Computed volume per atom, density and Fermi velocity of crystals of space group R-3m

We run PW91 calculations in SIESTA on 17 crystals of space group R-3m and collect their volume per atom, density and Fermi velocity in the table below.

| crystal | volume per atom (Å³) | density (g/cm³) | mean Fermi velocity (×10⁵ m/s) |
|---|---|---|---|
| TaRu | 16.4 | 14.314 | 4.3 |
| CoRh | 12.9 | 10.435 | 3.5 |
| ZrHfN2 | 12.0 | 10.302 | 8.5 |
| FePd | 13.9 | 9.691 | 3.7 |
| NbMoN2 | 10.6 | 8.501 | 5.2 |
| HfAlC2 | 11.4 | 8.335 | 4.6 |
| TiRu | 15.2 | 8.158 | 5.1 |
| ZrMoN2 | 11.2 | 7.983 | 4.6 |
| In2TeN | 21.5 | 7.168 | 6.8 |
| In2SeN | 19.1 | 6.997 | 9.2 |
| Zr2CN | 12.7 | 6.832 | 8.0 |
| NbAlC2 | 10.7 | 5.609 | 6.7 |
| AlCu | 13.7 | 5.499 | 9.8 |
| ZrAlC2 | 11.7 | 5.065 | 4.4 |
| VAlC2 | 9.4 | 4.516 | 5.1 |
| TiAlC2 | 10.1 | 4.059 | 4.6 |
| ScGaP2 | 18.4 | 3.980 | 4.8 |

The volume per atom runs from 9.4 Å³ for VAlC2 up to 21.5 Å³ for In2TeN. Density goes up and down with no clear relation to volume per atom in these crystals. Density is the mean atomic mass divided by the volume per atom. With the mass in u and the volume in Å³, we multiply by 1.6605 to get g/cm³. Among these crystals, 6 contain carbon. Their volume per atom averages 11.0 Å³, compared with 15.0 Å³ for the others. Compare FePd and AlCu. Their volume per atom is nearly equal (13.9 Å³ and 13.7 Å³), while their density is clearly apart (9.691 g/cm³ and 5.499 g/cm³). TiAlC2 10.1 Å³, ZrAlC2 11.7 Å³, HfAlC2 11.4 Å³: we swap one element down its group, but the volume per atom doesn't move in one direction all the way.

Compared with measurement, PW91 usually gives slightly larger volumes and therefore slightly lower densities.